## Table of crystals that contain oxygen with band gaps

We calculate band gaps for 15 crystals that contain oxygen with revPBE+D3(BJ), running CP2K 2026.2, and list the results below. Before these calculations, another method, PBEsol, relaxes the crystal structures. The column of mean atomic mass comes from the chemical formula alone.

```
crystal     structure  band gap (eV)  mean atomic mass (u)
CdCu3O4            Pm          0.000                  45.9
CuSnO2         P4/nmm          0.000                  53.6
La4InCuO8        C2/m          0.279                  61.6
La4AlCuO8        C2/m          0.391                  55.3
GaAgO2            R3m          0.457                  52.4
La4GaCuO8        C2/m          0.497                  58.4
Ba8Bi4H2O      I4/mmm          0.500                 130.2
Cu2Ag2TeO6       C2/m          0.734                  51.5
GeSnO4         Pmn2_1          1.005                  42.6
In2O3            R-3c          1.211                  55.5
GeO2            Fd-3m          2.723                  34.9
AlGa3O6            Cm          2.797                  33.2
RbNaCO3          P3m1          3.294                  28.1
BPO4               P1          5.554                  17.6
SiO2           P3_221          6.009                  20.0
```

We see a general tendency for a higher mean atomic mass to go with a smaller band gap. Ba8Bi4H2O and CdCu3O4 do not fit the tendency. With the higher mean atomic mass (130.2 u against 45.9 u), Ba8Bi4H2O still has the larger band gap (0.500 eV against 0.000 eV). Down one group of the periodic table the band gap follows no single direction: La4AlCuO8 0.391 eV, La4GaCuO8 0.497 eV, La4InCuO8 0.279 eV. Among these crystals, 6 contain copper. Their band gap averages 0.317 eV, while the rest average 2.617 eV.

Band gaps from revPBE+D3(BJ) are usually smaller than measured ones.